### Calculated c-axis product of resistivity and mean free path, volume per atom, c-axis Drude plasma energy and density of states near the Fermi level of crystals that contain aluminium

Collected here are the c-axis product of resistivity and mean free path, volume per atom, c-axis Drude plasma energy and density of states near the Fermi level of 7 crystals that contain aluminium. None of the values is taken from experiment, since each was obtained in a PBEsol calculation with VASP.

\begin{tabular}{lrrrr}
\hline
crystal & c-axis product of resistivity and mean free path (×10⁻¹⁶ Ω m²) & volume per atom (Å³) & c-axis Drude plasma energy (eV) & DOS within 0.2 eV of the Fermi level (states/eV per atom) \\
\hline
AlCuAu2 (I-4m2) & 16.088 & 14.9 & 5.427 & 0.251 \\
SrAl4 (I4/mmm) & 42.321 & 21.8 & 2.746 & 0.256 \\
Al2Cu2Ag (R-3m) & 10.640 & 14.1 & 7.378 & 0.280 \\
TaAl3 (P4/mmm) & 17.391 & 16.4 & 4.768 & 0.413 \\
Al2Ni2Ag (R-3m) & 13.639 & 13.4 & 4.669 & 0.512 \\
TaAlCoPt (P4mm) & 18.631 & 13.7 & 4.033 & 0.566 \\
AlCo3 (P-6m2) & 16.207 & 11.1 & 4.422 & 0.760 \\
\hline
\end{tabular}

The calculated density of states near the Fermi level reaches its largest value for AlCo3, namely 0.760 states/eV per atom, and its smallest for AlCuAu2, namely 0.251 states/eV per atom. Crystals with a larger volume per atom tend to have a lower density of states near the Fermi level, although the trend is not strict. An exception to the trend appears when SrAl4 is compared with AlCuAu2. The volume per atom of SrAl4, 21.8 Å³, is larger than that of AlCuAu2, 14.9 Å³, and still its density of states near the Fermi level is higher, 0.256 states/eV per atom against 0.251 states/eV per atom.